### Formation energy and volume per atom for a set of crystals of two elements

Using VASP 6.6.1 with PBE+D3(BJ), the formation energy and volume per atom were calculated for 9 crystals of two elements, and the table below gives the values.

```json
[
  {"crystal": "BiP (zinc blende)", "formation energy (eV/atom)": 0.440, "volume per atom (Å³)": 33.166},
  {"crystal": "ZrBr4 (P2/c)", "formation energy (eV/atom)": -1.635, "volume per atom (Å³)": 32.321},
  {"crystal": "TaTe2 (CdI2 type)", "formation energy (eV/atom)": -0.310, "volume per atom (Å³)": 25.571},
  {"crystal": "PdBi2 (C2/m)", "formation energy (eV/atom)": -0.254, "volume per atom (Å³)": 24.800},
  {"crystal": "TeS2 (C2)", "formation energy (eV/atom)": -0.038, "volume per atom (Å³)": 24.648},
  {"crystal": "HfSe2 (Pa-3)", "formation energy (eV/atom)": -1.045, "volume per atom (Å³)": 23.263},
  {"crystal": "ZrSe2 (fluorite)", "formation energy (eV/atom)": -1.043, "volume per atom (Å³)": 23.146},
  {"crystal": "IrTe2 (Pa-3)", "formation energy (eV/atom)": -0.258, "volume per atom (Å³)": 22.530},
  {"crystal": "Ta2Se (P4/nmm)", "formation energy (eV/atom)": -0.461, "volume per atom (Å³)": 18.188}
]
```

Among these crystals, the highest formation energy belongs to BiP (0.440 eV/atom) and the lowest formation energy to ZrBr4 (-1.635 eV/atom). Judging from these values, volume per atom and formation energy are not related in any evident manner.